**Comparing crystals of three elements by transverse speed of sound and bulk modulus**

Below are 8 crystals of three elements with their transverse speed of sound and bulk modulus, as calculated in UPET with PET-OMat-S. Unlike the other columns, the mean atomic mass needs no calculation beyond the formula.

```
crystal,transverse speed of sound (km/s),mean atomic mass (u),bulk modulus (GPa)
Fe4TeS7 (R3),4.576,48,150
NiCu2Sn (Amm2),2.269,76,126
Cu3TeSe (Pmm2),1.713,79,69
PdPtSi2 (Pmc2_1),2.500,89,159
Fe2NiPt (P4/mmm),2.734,91,173
CaGa2Te4 (Cccm),1.593,99,23
AlPtMo6 (Pm-3),2.886,100,219
VPdPt (Fmm2),2.584,117,206
```

On the whole, the bulk modulus and the transverse speed of sound go up together: a higher bulk modulus tends to come with a higher transverse speed of sound. The trend breaks for VPdPt and Fe4TeS7. VPdPt has a bulk modulus of 206 GPa and Fe4TeS7 one of 150 GPa, yet the transverse speed of sound is 2.584 km/s for VPdPt and 4.576 km/s for Fe4TeS7, so lower for VPdPt. The highest transverse speed of sound in the table belongs to Fe4TeS7 (4.576 km/s), the lowest transverse speed of sound to CaGa2Te4 (1.593 km/s).